Below you'll find densities of states near the Fermi level for 10 crystals that contain lead. These are calculated values (LDA, run in VASP 6.6.1). The structures themselves come from an earlier relaxation with PBE, not with the method used here. Mean atomic mass is just worked out from the formula, so it isn't a computed result like the other columns.

| crystal | structure | DOS within 0.2 eV of the Fermi level (states/eV per atom) | mean atomic mass (u) |
|---|---|---|---|
| LaInPb | I4_1md | 0.632 | 153.64 |
| Pd3GePb2 | R-3m | 0.532 | 134.38 |
| PdPb2 | I4/mcm | 0.519 | 173.61 |
| ScTaGe2Pb2 | C2 | 0.460 | 130.93 |
| Sc2CuPbO6 | P-6m2 | 0.340 | 45.67 |
| GePb3C2 | P3m1 | 0.241 | 119.71 |
| NbPb2BiO6 | P4/mmm | 0.197 | 81.23 |
| TaPb2BiO6 | P4/mmm | 0.181 | 90.03 |
| SnPbBi2O6 | P4/mmm | 0.161 | 83.99 |
| Pb2PF | R-3m | 0.044 | 116.09 |

As a rule, a higher mean atomic mass goes along with a higher density of states near the Fermi level in this table, though it doesn't hold for every pair. One exception is Pb2PF compared with Sc2CuPbO6: the mean atomic mass of Pb2PF is higher (116.09 u against 45.67 u), but its density of states near the Fermi level is lower, at 0.044 states/eV per atom against 0.340 states/eV per atom. Of all the crystals listed, LaInPb has the highest density of states near the Fermi level and Pb2PF the lowest density of states near the Fermi level: 0.632 states/eV per atom and 0.044 states/eV per atom, respectively.